Calculated minimum direct gap, minimum optical phonon frequency and lattice parameter a for crystals of space group P4/nmm that contain oxygen

This table holds minimum direct gap, minimum optical phonon frequency and lattice parameter a of 6 crystals of space group P4/nmm that contain oxygen. Each value is a rev-vdW-DF2 result from VASP.

<table>
<tr><th>crystal</th><th>minimum direct gap (eV)</th><th>min. optical phonon at Γ (cm⁻¹)</th><th>a (Å)</th></tr>
<tr><td>SrO</td><td>3.27</td><td>130.46</td><td>4.429</td></tr>
<tr><td>BaSnO2</td><td>2.32</td><td>-150.39</td><td>4.369</td></tr>
<tr><td>BiBrO</td><td>2.29</td><td>64.26</td><td>3.945</td></tr>
<tr><td>SnO</td><td>2.04</td><td>111.17</td><td>3.846</td></tr>
<tr><td>GeO</td><td>1.87</td><td>110.99</td><td>3.604</td></tr>
<tr><td>MgPbO2</td><td>1.80</td><td>-92.76</td><td>3.997</td></tr>
</table>

The lattice parameter a ranges from 3.604 Å for GeO to 4.429 Å for SrO. Mostly, the lattice parameter a is larger in crystals whose minimum direct gap is larger. The tendency does not always hold. For SnO, the minimum direct gap is larger than for MgPbO2 (2.04 eV against 1.80 eV), and still its lattice parameter a is smaller (3.846 Å against 3.997 Å).

Phonon frequencies below zero in the table are imaginary ones. Their presence means that this form of the structure is not stable.